Results for crystals that contain sulfur: band gaps

The table lists the band gaps of 10 crystals that contain sulfur, calculated with r2SCAN+SOC in the unnamed code. Prior to these calculations, the structures were relaxed with PBE. The values of mean atomic mass were taken from the formulas and were not part of the computed results.

| crystal | band gap (eV) | mean atomic mass (u) |
|---|---|---|
| ZrZnCu2S4 (I-4) | 1.271 | 51 |
| In2S3 (Imm2) | 1.148 | 65 |
| Zr2PtSnS8 (C2/c) | 0.896 | 63 |
| Cu2ZnSnS4 (I-4) | 0.305 | 55 |
| BaZrS3 (P6_3/mmc) | 0.259 | 65 |
| Ca4NbBiS8 (C2/m) | 0.000 | 51 |
| Ca4NbSbS8 (C2/m) | 0.000 | 45 |
| SrLi2Ta2S7 (I4/mmm) | 0.000 | 57 |
| Ti2SeS (Imm2) | 0.000 | 52 |
| TaPbS2 (P6_3/mmc) | 0.000 | 113 |

A comparison of the mean atomic mass with the band gap revealed no systematic connection for these crystals. A mean band gap of 0.809 eV was found for the 3 crystals that contain zirconium, against 0.208 eV for the others. With 51 u and 52 u, ZrZnCu2S4 and Ti2SeS hardly differed in mean atomic mass. Their band gap, however, was 1.271 eV and 0.000 eV.

The calculations say nothing about whether each of these crystals can be prepared. Some have only been proposed in theory.